## Table of distance to the site's neighbours and maximum gap near the Fermi level for point defects in crystals that contain oxygen

Each row is one of 15 point defects in crystals that contain oxygen. The columns hold distance to the site's neighbours and maximum gap near the Fermi level. The values come from PBEsol calculations run in the unnamed code.

| crystal | crystal structure | defect | mean distance to neighbours (Å) | max. gap near the Fermi level (eV) |
|---|---|---|---|---|
| BaSc2Se4O12 | P-1 | Bi-doped, cell of 38 atoms | 2.05 | 3.854 |
| LaAlO3 | R-3c | Cd-doped, cell of 40 atoms | 2.69 | 3.712 |
| GeO2 | P4_12_12 | Sn-doped, cell of 24 atoms | 1.95 | 3.052 |
| SrSiO3 | cubic perovskite | K-doped, cell of 40 atoms | 2.61 | 2.993 |
| MgO2 | Pa-3 | Sc-doped, cell of 48 atoms | 2.11 | 2.843 |
| NbGaO4 | C2/m | S-doped, cell of 36 atoms | 2.26 | 2.542 |
| NaHO | P2_1/m | 6.25% Ba | 2.77 | 2.486 |
| ScGaIn2O6 | R3 | Si-doped, cell of 40 atoms | 1.85 | 2.255 |
| TiO2 | Pnma | 12.5% Sb | 2.05 | 2.107 |
| MgCdSiSnO6 | R3 | Sb-doped, cell of 40 atoms | 2.30 | 1.622 |
| MgZnO2 | C2/m | In-doped, cell of 24 atoms | 2.21 | 1.475 |
| Bi2SeO2 | I4/mmm | 25% In | 2.22 | 1.059 |
| AlGaCu2O4 | C2/m | Cd-doped, +2.4% biaxial strain in the (10-10) plane, cell of 32 atoms | 2.17 | 0.902 |
| InCuO2 | R-3m | Zn-doped, cell of 28 atoms | 2.13 | 0.591 |
| BaNiO3 | P6_3mc | Cu-doped, cell of 30 atoms | 1.93 | 0.549 |

The distances to the site's neighbours and the maximum gaps near the Fermi level in this table are not clearly related. The maximum gap near the Fermi level ranges from 0.549 eV for Cu-doped BaNiO3 to 3.854 eV for Bi-doped BaSc2Se4O12. Sn-doped GeO2 and Cu-doped BaNiO3 are close in distance to the site's neighbours (1.95 Å and 1.93 Å). They are far apart in maximum gap near the Fermi level (3.052 eV and 0.549 eV).